## Crystals that contain sulfur: mean nearest-neighbour distance and minimum direct gap

The following table contains mean nearest-neighbour distance and minimum direct gap for 12 crystals that contain sulfur. The values were calculated with VASP 6.6.1 at the PBE level. Unlike the other values, the mean atomic mass follows from the chemical formula.

| crystal | structure | mean nearest-neighbour distance (Å) | minimum direct gap (eV) | mean atomic mass (u) |
|---|---|---|---|---|
| NaLiSO | P3m1 | 2.03 | 0.283 | 19 |
| PtS | P4_2/mmc | 2.33 | 0.358 | 114 |
| Rh2S3 | R-3c | 2.36 | 0.659 | 60 |
| SnS2 | P6_222 | 2.44 | 0.888 | 61 |
| TaAu3Se3S | R3m | 2.47 | 0.916 | 130 |
| K2CdAu4S4 | Ibam | 2.54 | 2.120 | 101 |
| Hg3S2Cl2 | I2_13 | 2.59 | 1.929 | 105 |
| Cd2TeS | Cm | 2.66 | 0.426 | 96 |
| K5LiS3 | P-62m | 2.83 | 1.662 | 33 |
| K6ZnS4 | P6_3mc | 2.84 | 2.005 | 39 |
| SnPb6S7 | R-3m | 2.99 | 0.327 | 113 |
| Pb6Se5S | P2/m | 3.07 | 0.417 | 139 |

For these crystals, the mean nearest-neighbour distance cannot be judged from the minimum direct gap, as no clear trend is seen. Among the crystals listed, K2CdAu4S4 has the largest minimum direct gap, at 2.120 eV, and NaLiSO the smallest, at 0.283 eV.